Table of minimum optical phonon frequency and band gap for crystals that contain selenium

This table holds calculated minimum optical phonon frequency and band gap for 6 crystals that contain selenium. The method was PBEsol+D3, run in GPAW.

| crystal | min. optical phonon at Γ (cm⁻¹) | band gap (eV) |
|---|---|---|
| Cd2SeS (P-6m2) | 60.67 | 0.21 |
| Ga2TeSe (R3m) | 50.73 | 0.24 |
| GaInSe2 (R3m) | 48.26 | 0.31 |
| InSe (P6_3/mmc) | 20.01 | 0.38 |
| Ga2SeS (P-6m2) | 24.38 | 1.00 |
| Zn3Te2Se (I-4m2) | 47.44 | 1.15 |

The band gap tends to fall as the minimum optical phonon frequency rises. It is mostly smaller where the minimum optical phonon frequency is higher. Zn3Te2Se and InSe break the tendency. With 47.44 cm⁻¹, the minimum optical phonon frequency of Zn3Te2Se is higher than the 20.01 cm⁻¹ of InSe. Its band gap, 1.15 eV, is larger than the 0.38 eV of InSe. Cd2SeS has the highest minimum optical phonon frequency in the table, at 60.67 cm⁻¹. InSe has the lowest, at 20.01 cm⁻¹.